The volume per atom and density of 10 crystals that contain silver have been calculated with PBEsol, using VASP. The results are collected in the following table.

```
crystal                volume per atom (Å³)  density (g/cm³)
AgAsO3 (R-3c)                        14.410             5.32
CuAgAu (I4mm)                        15.012            13.58
In2Co3Cu3Ag3Pd (P3m1)                15.748             9.03
Al5Ni2AgRu (Pmm2)                    15.827             5.38
Nb5Ag3 (C2/m)                        17.255             9.48
LiAgSb2F12 (R-3m)                    17.292             3.52
Cu2AgAuSn2 (I4mm)                    17.791            10.41
CuAgBr2 (P4/mmm)                     20.794             6.61
Y2MgNiAg (Cmmm)                      21.482             5.70
Mg2GaAgSe4 (Pmn2_1)                  25.262             4.45
```

For CuAgAu a density of 13.58 g/cm³ was obtained, the highest in the set, and for LiAgSb2F12 one of 3.52 g/cm³, the lowest. In this set, the density and the volume per atom appear to be unrelated. The density of a crystal is given by its mean atomic mass over its volume per atom. If the mass is taken in u and the volume in Å³, multiplication by 1.6605 converts the result to g/cm³.